### Computed surface energy and mean nearest-neighbour distance for films with (110) faces

Below are surface energy and mean nearest-neighbour distance of 12 films with (110) faces, calculated with MACE-MPA-0 using MACE.

```
crystal        crystal structure    film  surface energy (J/m²)  mean nearest-neighbour distance (Å)
TlPbI3(110)                 Cmcm   8.7 Å                   0.10                                3.151
AgAu(110)                 P4/mmm   4.1 Å                   0.84                                2.892
Ta(110)                      bcc  16.3 Å                   2.21                                2.840
CdRh2Pb3(110)               Fmm2   7.5 Å                   0.66                                2.773
ScInPdPt(110)              F-43m   6.9 Å                   1.01                                2.771
Pb6SeS5(110)                P2/m   7.4 Å                   0.29                                2.738
In2AsP(110)                I-42d   4.2 Å                   0.45                                2.544
Na2SeO(110)               P4/mmm   6.2 Å                   0.36                                2.506
GaAs(110)            zinc blende  22.4 Å                   0.57                                2.475
ZnCdO2(110)               P4/mmm   4.5 Å                   0.41                                2.178
Fe3CoB2(110)                Fmm2   5.4 Å                   2.76                                2.065
SiO2(110)                 C222_1   4.4 Å                   0.57                                1.642
```

The mean nearest-neighbour distance says little about the surface energy here. The mean nearest-neighbour distance ranges from 1.642 Å for SiO2(110) to 3.151 Å for TlPbI3(110).